The following table gives formation energy, shear modulus, Debye temperature and longitudinal speed of sound for 6 crystals of space group Pmm2, as calculated by the unnamed code at the r2SCAN level. Some of these crystals exist only on paper. Calculations of this kind cannot show which of them can be made.

\begin{tabular}{lrrrr}
\hline
crystal & formation energy (eV/atom) & shear modulus (GPa) & elastic Debye temperature (K) & longitudinal speed of sound (km/s) \\
\hline
VW2MoC4 & -0.209 & 228 & 679 & 7.6 \\
GaIn5N6 & -0.153 & 61 & 407 & 5.8 \\
GaInAsP & -0.407 & 40 & 323 & 5.0 \\
AgPtW2 & 0.267 & 86 & 295 & 4.6 \\
InCuSeS & -0.602 & 25 & 257 & 4.4 \\
In6Sb3AsP2 & -0.266 & 26 & 232 & 4.0 \\
\hline
\end{tabular}

Of all entries, AgPtW2 has the highest formation energy, at 0.267 eV/atom, and InCuSeS the lowest, at −0.602 eV/atom. The data show a general tendency for formation energy to increase as shear modulus increases. One exception: shear modulus is 228 GPa for VW2MoC4 and 61 GPa for GaIn5N6, while formation energy is −0.209 eV/atom for VW2MoC4 and −0.153 eV/atom for GaIn5N6, so the formation energy of VW2MoC4 is lower despite its higher shear modulus.